The table lists the mean nearest-neighbour distance and band gap of 10 sheets that contain platinum, calculated with LDA in GPAW.

```
crystal               form  mean nearest-neighbour distance (Å)  band gap (eV)
ZrPtTe2Se2    single layer                               2.5733            0.0
PtTeSe        single layer                               2.5733            0.0
Zr2PtSnTe8    single layer                               2.7523            0.0
ZrPtSe4       single layer                               2.5438            0.0
ZrPtSe2S2     single layer                               2.4486            0.6
PtS2              2 layers                               2.3634            0.7
Pt4Te3SeS4    single layer                               2.4650            1.0
Pt2SnTe3SeS2  single layer                               2.4931            1.2
Pt3Se5S       single layer                               2.4404            1.4
Pt2SnTeSe3S2  single layer                               2.4545            1.5
```

The mean nearest-neighbour distance and the band gap tend to move in opposite directions across the table. Compare Pt2SnTe3SeS2 and ZrPtSe2S2: the band gap is larger for Pt2SnTe3SeS2 (1.2 eV as opposed to 0.6 eV), yet the mean nearest-neighbour distance of Pt2SnTe3SeS2 is larger, at 2.4931 Å against 2.4486 Å.